The following table holds calculated values. It gives the formation energy and band gap for 15 crystals that contain calcium. The calculations used PBEsol+D3 in SIESTA.

```
crystal             formation energy (eV/atom)  band gap (eV)
Ca3SiO (Imma)                          -1.6978          0.000
Ca6Si2SO (C2/m)                        -1.3837          0.547
Ca2ZnN2 (I4/mmm)                       -1.0731          0.550
Ca2MgZnI2N2 (Cmm2)                     -0.9893          0.607
Ca2MgCdI2N2 (Cmm2)                     -0.9542          0.627
Ca2MgHgI2N2 (Cmm2)                     -0.9368          0.762
Ca4H7F (P-43m)                         -1.1431          0.793
Ca2AsCl (R-3m)                         -1.8881          1.272
Ca2AsBr (R-3m)                         -1.8302          1.362
Ca2AsI (R-3m)                          -1.7264          1.429
SrCaO4 (I422)                          -2.1207          2.471
Na3CaLuSe4 (P-43m)                     -1.2437          2.517
CaF2 (rutile)                          -4.1877          6.831
CaF2 (Pnnm)                            -4.1877          6.836
CaF2 (fluorite)                        -4.3025          7.253
```

In most cases, the crystal with the larger band gap has the lower formation energy. Ca2MgHgI2N2 and Ca3SiO form an exception. Ca2MgHgI2N2 has the larger band gap of the two, with 0.762 eV against 0.000 eV. Its formation energy, however, is higher, with -0.9368 eV/atom against -1.6978 eV/atom. Among these crystals, the band gap is largest for CaF2 (fluorite) (7.253 eV). It is smallest for Ca3SiO (0.000 eV).

The band gaps from PBEsol+D3 tend to be smaller than measured ones.